# Calculated mean nearest-neighbour distance, density and formation energy of crystals that contain palladium

All values in the table were calculated with PBE using Quantum ESPRESSO. They cover the mean nearest-neighbour distance, density and formation energy of 11 crystals that contain palladium.

```
crystal     structure  mean nearest-neighbour distance (Å)  density (g/cm³)  formation energy (eV/atom)
PdSn2Pb2         P2/c                               2.8633              9.4                       -0.17
PdTe        NiAs type                               2.8339              8.7                       -0.31
PdW            P4/mmm                               2.7263             15.6                        0.11
Pd4Te7S            R3                               2.7016              7.7                       -0.23
FeNiPdPt         Pmm2                               2.6393             12.6                       -0.14
PdPt3Ge4           Pm                               2.5102             12.2                       -0.47
PdPtBr8          Imm2                               2.4862              5.5                       -0.24
Pd2Ge            Pnma                               2.4859             10.2                       -0.52
Ti2PdPtSi4         Pm                               2.4520              7.1                       -0.50
CoPd3Si8         R-3m                               2.4127              5.4                       -0.25
NiPdPt2Si4         Pm                               2.3923              9.5                       -0.57
```

PdW has the highest formation energy in the table (0.11 eV/atom), and NiPdPt2Si4 has the lowest formation energy (-0.57 eV/atom). The mean nearest-neighbour distance follows the formation energy in most cases: a higher formation energy, a larger mean nearest-neighbour distance. FeNiPdPt and PdTe do not follow this: FeNiPdPt has the higher formation energy (-0.14 eV/atom against -0.31 eV/atom), but its mean nearest-neighbour distance is smaller (2.6393 Å against 2.8339 Å).